This section reports calculated density of states near the Fermi level and degree of spin polarisation near the Fermi level for 13 crystals of four elements. All values were obtained with revTPSS as implemented in VASP. The geometries were taken from an earlier relaxation carried out with PBE.

| crystal | structure | DOS within 0.2 eV of the Fermi level (states/eV per atom) | degree of spin polarisation (%) |
|---|---|---|---|
| Ba2TiRuO6 | C2/m | 0.207 | 62.9 |
| Ba2RuPbO6 | C2/m | 0.216 | 13.9 |
| ZrRuPb2O6 | P4/mmm | 0.263 | 71.8 |
| Sr2CoIrO6 | I4/m | 0.385 | 75.2 |
| CaHfRu2O6 | R32 | 0.443 | 82.1 |
| VInSi2S2 | P4mm | 0.448 | 53.2 |
| FeCo2SnC | P4/mmm | 0.468 | 11.7 |
| CoCuGe2O6 | R3 | 0.482 | 100.0 |
| MnFe5Ge2Sn2 | Cm | 0.541 | 4.5 |
| NaRu2BiO6 | P4mm | 0.552 | 12.9 |
| LaRu2BiO6 | R3 | 0.559 | 84.3 |
| VInSnC | P3m1 | 0.683 | 38.1 |
| SmCuBiO4 | I4mm | 0.693 | 86.1 |

- At the two ends of the range in degree of spin polarisation near the Fermi level are MnFe5Ge2Sn2, with 4.5 %, and CoCuGe2O6, with 100.0 %.
- No clear relation between the degree of spin polarisation near the Fermi level and the density of states near the Fermi level can be seen in this table.
- For the 3 crystals that contain tin, the degree of spin polarisation near the Fermi level averages 18.1 %. The corresponding figure for the other crystals is 64.2 %.